The band gaps of crystals of space group R3m that contain selenium

The following table lists 10 crystals of space group R3m that contain selenium together with their band gaps, values that were obtained from r2SCAN+D3(BJ) calculations carried out in GPAW 26.7.0. The column of mean atomic masses stands apart from the rest, as these values follow from the formula rather than from the calculations.

| crystal | band gap (eV) | mean atomic mass (u) |
|---|---|---|
| TaSeS | 0.000 | 97.33 |
| In2SeS | 1.005 | 85.17 |
| Al2SeS | 1.646 | 41.25 |
| Ga2SeS | 1.676 | 62.62 |
| ReSeS | 0.000 | 99.08 |
| HfSeS | 0.533 | 96.51 |
| Bi2Sb2Te5Se | 0.465 | 137.85 |
| TaSe2 | 0.000 | 112.96 |
| Pt8Te7Se | 0.000 | 158.30 |
| TaNb3Se8 | 0.000 | 90.95 |

In most cases, a crystal whose mean atomic mass is higher than that of another has the smaller band gap of the two, though some pairs depart from this pattern. The comparison between Bi2Sb2Te5Se and TaSeS does not fit this picture. The mean atomic mass of Bi2Sb2Te5Se is 137.85 u, higher than the 97.33 u of TaSeS, but the band gap of Bi2Sb2Te5Se is larger, at 0.465 eV compared with 0.000 eV. No uniform trend in the band gap is found along Al2SeS 1.646 eV, Ga2SeS 1.676 eV, In2SeS 1.005 eV, even though only one element is exchanged for the next one down its group.